# Table of maximum zone-centre phonon frequency without LO shift, formation energy, elastic constant C44 and Young's modulus for crystals of space group R3m that contain sulfur

In the table, 6 crystals of space group R3m that contain sulfur are listed together with their maximum zone-centre phonon frequency without LO shift, formation energy, elastic constant C44 and Young's modulus, obtained from vdW-DF-cx calculations performed in SIESTA 5.4.2.

```json
[
  {"crystal": "WS2", "max. phonon at Γ, no LO shift (cm⁻¹)": 431.43, "formation energy (eV/atom)": -1.0311, "C44 (GPa)": 20.99, "Young's modulus (GPa)": 111.45},
  {"crystal": "MgHgS2", "max. phonon at Γ, no LO shift (cm⁻¹)": 338.32, "formation energy (eV/atom)": -0.9589, "C44 (GPa)": 11.74, "Young's modulus (GPa)": 36.76},
  {"crystal": "MgZn4Se2S3", "max. phonon at Γ, no LO shift (cm⁻¹)": 364.98, "formation energy (eV/atom)": -0.8703, "C44 (GPa)": 17.49, "Young's modulus (GPa)": 62.50},
  {"crystal": "GaInS2", "max. phonon at Γ, no LO shift (cm⁻¹)": 327.33, "formation energy (eV/atom)": -0.6841, "C44 (GPa)": 12.07, "Young's modulus (GPa)": 48.27},
  {"crystal": "ZnPbSeS", "max. phonon at Γ, no LO shift (cm⁻¹)": 221.62, "formation energy (eV/atom)": -0.6370, "C44 (GPa)": 34.81, "Young's modulus (GPa)": 70.81},
  {"crystal": "GePbSeS", "max. phonon at Γ, no LO shift (cm⁻¹)": 202.73, "formation energy (eV/atom)": -0.5387, "C44 (GPa)": 50.69, "Young's modulus (GPa)": 86.25}
]
```

An inverse relation between formation energy and maximum zone-centre phonon frequency without LO shift is observed: a higher formation energy mostly goes with a lower maximum zone-centre phonon frequency without LO shift. A counterexample is MgZn4Se2S3, whose formation energy (-0.8703 eV/atom) is higher than that of MgHgS2 (-0.9589 eV/atom) but whose maximum zone-centre phonon frequency without LO shift (364.98 cm⁻¹) is higher than the value for MgHgS2 (338.32 cm⁻¹).